The following table contains calculated mean nearest-neighbour distance, degree of spin polarisation near the Fermi level and Fermi velocity for 6 crystals that contain cobalt. The calculations used r2SCAN as implemented in VASP 6.6.1.

```
crystal	mean nearest-neighbour distance (Å)	degree of spin polarisation (%)	mean Fermi velocity (×10⁵ m/s)
CrCo2Ge (Heusler)	2.463	94	2.78
FeCo2Pb (Heusler)	2.632	84	9.57
CoNi3 (R-3m)	2.456	74	3.42
HfCoSi (half-Heusler)	2.488	72	2.34
CoRh (R-3m)	2.600	64	4.14
Al2CoAg (P4/mmm)	2.545	22	8.94
```

In general, the Fermi velocity is higher where the mean nearest-neighbour distance is larger. Contrary to this tendency, the Fermi velocity of HfCoSi (2.34 ×10⁵ m/s) is lower than that of CoNi3 (3.42 ×10⁵ m/s), even though the mean nearest-neighbour distance of HfCoSi (2.488 Å) is larger than that of CoNi3 (2.456 Å). The largest and smallest values of the mean nearest-neighbour distance are those of FeCo2Pb (2.632 Å) and CoNi3 (2.456 Å).